## Calculated density and formation energy of crystals that contain yttrium

This table contains 8 crystals that contain yttrium. Their density and formation energy were computed in SevenNet 0.13.0 with SevenNet-0. It should be kept in mind that the mean atomic mass is given by the formula alone.

| crystal | structure | density (g/cm³) | mean atomic mass (u) | formation energy (eV/atom) |
|---|---|---|---|---|
| YGaN2 | P-4m2 | 5.1 | 46.7 | −0.85 |
| YSb | rock salt | 5.8 | 105.3 | −1.18 |
| Y3Sc2GaN6 | P4mm | 5.4 | 42.5 | −1.47 |
| KYHf2O6 | P4/mmm | 7.0 | 58.1 | −3.23 |
| Rb2YAuCl6 | Fm-3m | 3.5 | 67.0 | −1.76 |
| YAl3In2N6 | Cm | 4.9 | 40.3 | −0.86 |
| Ba2YCu3O7 | Pmmm | 6.2 | 51.2 | −1.85 |
| YTaPb2O6 | P4/mmm | 8.6 | 78.0 | −2.22 |

Where the formation energy is higher, the density is mostly lower. Against the trend, a higher formation energy is found for YGaN2 than for Rb2YAuCl6 (−0.85 eV/atom and −1.76 eV/atom), whereas the density of YGaN2 is higher: 5.1 g/cm³, compared with 3.5 g/cm³. The formation energy ranges from −3.23 eV/atom for KYHf2O6 to −0.85 eV/atom for YGaN2. Among the crystals, 3 contain oxygen. Their mean formation energy is −2.43 eV/atom, against −1.22 eV/atom for the remainder.